## Band gaps of crystals that contain phosphorus

Listed below are the band gaps of 8 crystals that contain phosphorus, as calculated with r2SCAN in VASP. Before these calculations, all structures were relaxed with PBE. Unlike the other columns, the mean atomic mass is simply worked out from the formula.

| crystal | structure | band gap (eV) | mean atomic mass (u) |
|---|---|---|---|
| TaP2 | I4/mmm | 0.000 | 81.0 |
| RbPH2O4 | P2_1/m | 5.614 | 22.8 |
| KSbP2 | Fd-3m | 0.000 | 55.7 |
| NbAsP | C2/m | 0.000 | 66.3 |
| Al4SbAs2P | Pm | 1.059 | 51.3 |
| AlGa2B2P5 | R3m | 0.949 | 34.3 |
| Al3Ga2As3P2 | Imm2 | 1.660 | 50.7 |
| Al4In4Sb4As3P | R3m | 0.287 | 81.9 |

The band gap and the mean atomic mass tend to move in opposite directions: where the band gap is larger, the mean atomic mass is usually lower. An exception: Al4In4Sb4As3P has a band gap of 0.287 eV and KSbP2 one of 0.000 eV, so the band gap of Al4In4Sb4As3P is larger. Even so, the mean atomic mass of Al4In4Sb4As3P (81.9 u) is higher than that of KSbP2 (55.7 u).